**A computational survey of distance to the site's neighbours and maximum gap near the Fermi level in point defects in crystals that contain carbon**

The table below summarises the distance to the site's neighbours and maximum gap near the Fermi level of 10 point defects in crystals that contain carbon. All values were obtained from r2SCAN calculations performed in the unnamed plane-wave code.

| crystal | crystal structure | defect | mean distance to neighbours (Å) | max. gap near the Fermi level (eV) |
|---|---|---|---|---|
| SnC | P6_3mc | 6.25% V, +0.8% biaxial strain in the (0001) plane | 2.0384 | 0.5 |
| K2PtC2 | P-3m1 | P-doped, cell of 30 atoms | 1.5915 | 0.8 |
| SiC | P6_3mc | 6.25% As | 2.2215 | 0.5 |
| CuBC4N4 | P-43m | Bi-doped, cell of 40 atoms | 2.4472 | 1.3 |
| Si7SnC8 | F-43m | In-doped, cell of 32 atoms | 2.1733 | 1.7 |
| Si4SnC5 | R3m | Sb-doped, cell of 70 atoms | 2.1063 | 1.3 |
| HfSiC2 | P3m1 | Al-doped, cell of 72 atoms | 2.0926 | 1.4 |
| CsCSN | Pnma | 12.5% Sb | 2.0770 | 2.5 |
| C | – | Ge-doped, sheet, cell of 32 atoms | 1.8595 | 0.5 |
| Si2CN4 | Aea2 | Sn-doped, cell of 28 atoms | 1.8757 | 2.3 |

The mean maximum gap near the Fermi level is 2.0 eV for the 3 crystals that contain nitrogen and 1.0 eV for all others. No clear relationship between the maximum gap near the Fermi level and the distance to the site's neighbours emerges from this table.